**Summary: maximum zone-centre phonon frequency without LO shift, density and minimum optical phonon frequency of crystals of space group Fd-3m**

I calculated the maximum zone-centre phonon frequency without LO shift, density and minimum optical phonon frequency of 7 crystals of space group Fd-3m with LDA, using SIESTA 5.4.2, and the values are collected below.

| crystal | max. phonon at Γ, no LO shift (cm⁻¹) | density (g/cm³) | min. optical phonon at Γ (cm⁻¹) |
|---|---|---|---|
| Ir | 336.6 | 21.438 | -134.30 |
| SnSe2 | 235.1 | 5.959 | 37.81 |
| Bi2O3 | 585.1 | 9.184 | 45.39 |
| AlAu | 221.2 | 11.261 | 81.49 |
| AlAg | 240.3 | 6.887 | 122.20 |
| AlCu | 342.2 | 5.813 | 136.71 |
| LiAl | 392.5 | 1.835 | 284.80 |

- At the top of the range in density is Ir with 21.438 g/cm³, at the bottom LiAl with 1.835 g/cm³.
- Crystals with a higher density mostly have a lower minimum optical phonon frequency.
- This does not hold for AlAu and SnSe2. With 11.261 g/cm³ against 5.959 g/cm³, AlAu has the higher density, yet its minimum optical phonon frequency is higher: 81.49 cm⁻¹ against 37.81 cm⁻¹.
- For the 4 crystals that contain aluminium, the density averages 6.449 g/cm³, while the others average 12.194 g/cm³.
- The series AlCu 5.813 g/cm³, AlAg 6.887 g/cm³, AlAu 11.261 g/cm³ changes a single element down its group, and the density rises step by step.

The phonon frequencies below include negative values where the frequency is imaginary. For those structures, this form is not stable.